I used the unnamed code with r2SCAN to calculate the mean nearest-neighbour distance, bulk modulus and Debye temperature of 19 crystals that contain antimony, and the table lists the results.

| crystal | structure | mean nearest-neighbour distance (Å) | bulk modulus (GPa) | elastic Debye temperature (K) |
|---|---|---|---|---|
| La2Sb | I4/mmm | 3.3269 | 54.3 | 226.1 |
| ThSbTe | P4/nmm | 3.2414 | 72.9 | 215.1 |
| K2ZnCdSb2 | P-6m2 | 3.0550 | 25.9 | 212.2 |
| La4Pt4BiSb3 | P-43m | 2.9547 | 89.2 | 194.4 |
| AlIn2Sb3 | P-3m1 | 2.9449 | 57.8 | 178.8 |
| Mg3Sb2 | P-3m1 | 2.8785 | 46.1 | 245.1 |
| AlGa2Sb3 | C222_1 | 2.6592 | 54.2 | 277.8 |
| In6SbAs4P | Cm | 2.6252 | 56.2 | 244.2 |
| In2CuSbSe2 | I-4m2 | 2.5845 | 53.1 | 213.5 |
| GaIn3Sb2P2 | Cmm2 | 2.5550 | 56.3 | 258.6 |
| Al2SbAs | P-4m2 | 2.5363 | 64.2 | 343.5 |
| V2Fe2BiSb | P-4m2 | 2.5131 | 163.8 | 306.9 |
| Ga2SbAs | Pmc2_1 | 2.5078 | 61.4 | 302.2 |
| ZnSiSbAs | I2_12_12_1 | 2.4660 | 65.1 | 324.8 |
| ZnGeSbP | I2_12_12_1 | 2.4478 | 64.9 | 322.8 |
| GaBSb2 | P3m1 | 2.4064 | 69.5 | 327.8 |
| AlB2SbAs2 | P3m1 | 2.2117 | 96.1 | 481.1 |
| Mg2BiSb3O12 | Cmm2 | 1.9974 | 174.2 | 563.9 |
| Mg2TaSb3O12 | Cmm2 | 1.9870 | 187.6 | 595.7 |

A larger mean nearest-neighbour distance usually goes with a lower Debye temperature in this table. Compared with AlIn2Sb3, La2Sb has a larger mean nearest-neighbour distance, 3.3269 Å against 2.9449 Å. Its Debye temperature, however, is higher: 226.1 K for La2Sb and 178.8 K for AlIn2Sb3. Of the crystals in the table, 3 contain magnesium. Their mean Debye temperature is 468.2 K, compared with 276.9 K for the remaining ones.